## Results for point defects in crystals that contain zinc: maximum gap near the Fermi level, defect formation energy and maximum shift of a host atom

For 15 point defects in crystals that contain zinc, we calculated the maximum gap near the Fermi level, defect formation energy and maximum shift of a host atom with PBEsol, using the unnamed plane-wave code. The results are collected in the table.

| crystal | crystal structure | defect | max. gap near the Fermi level (eV) | defect formation energy (eV) | max. shift of a host atom (Å) |
|---|---|---|---|---|---|
| Mg3ZnO4 | Pm-3m | Zn-on-Mg antisite, cell of 32 atoms | 2.120 | 2.8 | 0.0 |
| ZnCu2GeS4 | I-42m | Cu vacancy, cell of 31 atoms | 0.645 | 0.7 | 0.1 |
| Zn3CdAs8 | C222 | Cd-on-Zn antisite (site 2 of 2), cell of 24 atoms | 0.269 | 0.2 | 0.1 |
| Ti2ZnCdO6 | R3 | Zn-on-Cd antisite, cell of 40 atoms | 3.107 | −0.5 | 0.2 |
| Mg3Zn2S5 | I4/mmm | S vacancy (next to 5 Mg and 1 Zn), cell of 49 atoms | 0.400 | 3.3 | 0.2 |
| ZnCd3S4 | P-42m | Zn interstitial, −0.5% biaxial strain in the (001) plane, cell of 33 atoms | 0.933 | 2.1 | 0.2 |
| InGaZnO4 | R3m | In-on-Ga antisite, cell of 28 atoms | 1.090 | 1.4 | 0.2 |
| Mg2ZnO3 | P2_1/m | O vacancy (next to 4 Mg and 2 Zn), cell of 23 atoms | 1.955 | 5.6 | 0.3 |
| CaZnO2 | P3m1 | Ca-on-Zn antisite (site 2 of 3), cell of 36 atoms | 1.407 | −3.5 | 0.3 |
| MgZn2CdS4 | P3m1 | F interstitial, +1.5% biaxial strain in the (0001) plane, cell of 33 atoms | 1.827 | −2.0 | 0.3 |
| ZnH4SeN2 | P2_1 | N-on-Se antisite, cell of 32 atoms | 1.793 | 3.5 | 0.3 |
| Zn2SeS | P3m1 | S vacancy (site 2 of 2), cell of 31 atoms | 1.490 | 3.8 | 0.7 |
| MgZnO2 | P3m1 | O interstitial, cell of 37 atoms | 1.530 | 1.6 | 0.8 |
| ZnCd5S6 | P3m1 | S vacancy (site 4 of 6), cell of 47 atoms | 0.939 | 3.2 | 0.8 |
| ZnWO4 | P2/c | W interstitial, cell of 25 atoms | 1.087 | 3.6 | 2.5 |

The maximum shift of a host atom does not follow the maximum gap near the Fermi level in any clear way here. The defects are neutral, and their energies are given for atoms exchanged with the pure elements.